**Computed net spin moment per atom, lattice parameter b and Drude plasma energy for crystals of space group Pmmm**

For 6 crystals of space group Pmmm, the net spin moment per atom, lattice parameter b and Drude plasma energy were calculated with PBEsol using VASP 6.6.1. The results are tabulated below.

```
crystal	net moment per atom (μB)	b (Å)	Drude plasma energy (eV)
TiTaCoRu	0.38	4.293	4.627
AlCoNiPt	0.42	3.655	4.353
AlCoNiIr	0.35	3.652	4.861
Co2NiPt	1.12	3.583	6.130
CoCu2Pt	0.51	3.563	5.635
FeCo3	1.80	3.474	6.322
```

Crystals with a higher Drude plasma energy mostly had a smaller lattice parameter b. TiTaCoRu (Drude plasma energy 4.627 eV, lattice parameter b 4.293 Å) and AlCoNiPt (Drude plasma energy 4.353 eV, lattice parameter b 3.655 Å) did not fit: the crystal with the higher Drude plasma energy had the larger lattice parameter b.